## Crystals that contain zirconium and their volume per atom, minimum direct gap and effective electron mass

We calculated the volume per atom, minimum direct gap and effective electron mass of 13 crystals that contain zirconium with r2SCAN, using the unnamed code. The results are given in the table. The mean atomic mass follows directly from the formula and was not calculated.

```
crystal     structure  volume per atom (Å³)  mean atomic mass (u)  minimum direct gap (eV)  electron mass (mₑ)
ZrHfPb2O6        Pmm2                 14.46                  78.0                    2.965               0.333
ScZrTaO6       P4_2nm                 12.18                  45.9                    3.931               1.485
ZrSnPb2O6        Pmm2                 14.18                  72.0                    3.018               0.354
Zr3HfO8        I4/mmm                 10.93                  48.3                    3.927               0.900
ZrHfPb2O6       Fm-3m                 14.25                  78.0                    2.892               0.288
ZrTi3O8          C222                 12.13                  30.2                    2.661               0.712
ZrSi5C6          P3m1                 11.27                  25.3                    1.248               0.829
Ba3ZrPb2O9      P-3m1                 15.43                  70.8                    1.507               0.240
ZrTiSe4          Pmmn                 26.68                  75.8                    0.501               1.257
NaZr2BiO6          R3                 13.66                  51.0                    3.733               0.662
Zr4HfO10         I4/m                 10.94                  46.9                    4.185               0.898
Zr2HfTiSe8      P-4m2                 23.40                  86.7                    0.327               0.178
ZrTiGe2O6        Pmm2                 13.33                  38.0                    2.470               0.439
```

The volume per atom tends to be larger in crystals whose mean atomic mass is higher. Compare Zr3HfO8 and ZrTi3O8. The mean atomic mass is 48.3 u for Zr3HfO8 and 30.2 u for ZrTi3O8. The volume per atom of Zr3HfO8, 10.93 Å³, is nevertheless smaller than that of ZrTi3O8, 12.13 Å³. The largest volume per atom in the table is that of ZrTiSe4, 26.68 Å³. The smallest is that of Zr3HfO8, 10.93 Å³.